**Table of band gaps for crystals of space group P4/nmm**

The following table holds calculated band gaps for 16 crystals of space group P4/nmm. The calculations used LDA and were run in FLEUR MaX-R8.1. The crystal structures had been relaxed beforehand with PBE+D3(BJ). The mean atomic mass is not a result of the calculations but follows directly from the formula.

| crystal | mean atomic mass (u) | band gap (eV) |
|---|---|---|
| YIO | 77.27 | 3.255 |
| LaIO | 93.94 | 3.061 |
| LuIO | 105.96 | 3.029 |
| SrO | 51.81 | 2.966 |
| CuI | 95.22 | 1.336 |
| LiInO2 | 38.44 | 1.184 |
| CuCl | 49.50 | 0.771 |
| CuBr | 71.72 | 0.718 |
| LaBiTe2O | 123.82 | 0.476 |
| PbSO | 85.09 | 0.000 |
| CdO | 64.20 | 0.000 |
| HfSiS | 79.55 | 0.000 |
| SiSnTe | 91.46 | 0.000 |
| Bi2Te | 181.85 | 0.000 |
| CuS | 47.80 | 0.000 |
| MnS | 43.50 | 0.000 |

Knowing the mean atomic mass of a crystal here says little about its band gap. Along CuCl 0.771 eV, CuBr 0.718 eV, CuI 1.336 eV, where a single element moves down its group, the band gap follows no steady direction. Averaged over the 4 crystals that contain iodine, the band gap is 2.670 eV. Over the remaining crystals it is 0.510 eV. Although the mean atomic mass of LaIO (93.94 u) is close to that of CuI (95.22 u), their band gaps differ clearly, at 3.061 eV and 1.336 eV.